**Computed density of states near the Fermi level, transverse speed of sound, mean nearest-neighbour distance and elastic constant C44 of selected crystals that contain oxygen**

This table holds calculated density of states near the Fermi level, transverse speed of sound, mean nearest-neighbour distance and elastic constant C44 for 8 crystals that contain oxygen. The calculations used PBEsol as implemented in the unnamed plane-wave code.

```
crystal                    DOS within 0.2 eV of the Fermi level (states/eV per atom)  transverse speed of sound (km/s)  mean nearest-neighbour distance (Å)  C44 (GPa)
La3ZrO (Pm-3m)                                                                  1.02                               2.2                                 2.71      35.89
WO (Pm-3m)                                                                      0.78                               2.9                                 2.05      83.99
Y6Al2O (Fm-3m)                                                                  0.77                               3.0                                 2.56      47.19
Y3InO (Pm-3m)                                                                   0.55                               2.9                                 2.56      52.70
ZrTi2N2O (I4mm)                                                                 0.52                               4.7                                 2.10      95.23
Ti2CO (R-3m)                                                                    0.41                               5.3                                 2.11     152.14
PtSnO2 (R-3m)                                                                   0.38                               1.6                                 2.06      17.58
ZrCdO3 (cubic perovskite)                                                       0.24                               3.2                                 2.21      38.61
```

PtSnO2 sits at the bottom in elastic constant C44 with 17.58 GPa. Ti2CO sits at the top with 152.14 GPa. Where the transverse speed of sound is higher, the elastic constant C44 is usually higher too. ZrCdO3 runs against this: its transverse speed of sound is higher than that of WO (3.2 km/s against 2.9 km/s), yet its elastic constant C44 is lower (38.61 GPa against 83.99 GPa).